## Results for crystals that contain magnesium: band gaps

We consider 15 crystals that contain magnesium. Their band gaps were computed in VASP at the G0W0@PBE level and are listed below. The crystal structures had been relaxed beforehand with r2SCAN. The mean atomic mass in the table was not computed. It is fixed by the chemical formula.

```
crystal            mean atomic mass (u)  band gap (eV)
MgH2 (Pbcn)                        8.77          5.659
MgH2 (rutile)                      8.77          5.788
Mg2FeH6 (Fm-3m)                   12.28          2.964
MgBe2N2 (P-3m1)                   14.07          5.659
MgZrO3 (P4mm)                     32.71          3.630
Mg2SiGeP4 (I-4)                   34.15          2.074
Mg2SeS (P4/mmm)                   39.91          3.449
MgZn2CdO4 (Pm)                    41.43          1.947
Mg2ZnCdSeS3 (Cm)                  50.19          3.215
Mg3CdTeS3 (P3m1)                  51.14          2.215
Mg5PbSe3S3 (Cm)                   55.15          3.239
Mg3HgSe2S2 (P3m1)                 61.95          1.929
Mg3Sb2 (P-3m1)                    63.29          0.570
MgHgS2 (R3m)                      72.25          1.501
SrMgCdBiSb (P3m1)                111.02          0.658
```

An inverse trend is visible. Crystals with a larger band gap mostly show a lower mean atomic mass. Not every pair follows this. Mg5PbSe3S3 has a band gap of 3.239 eV, and Mg2SiGeP4 one of 2.074 eV. The mean atomic mass of Mg5PbSe3S3 is higher, however, at 55.15 u compared with 34.15 u. Among these crystals, the band gap of MgH2 (rutile) is largest, namely 5.788 eV. That of Mg3Sb2 is smallest, namely 0.570 eV.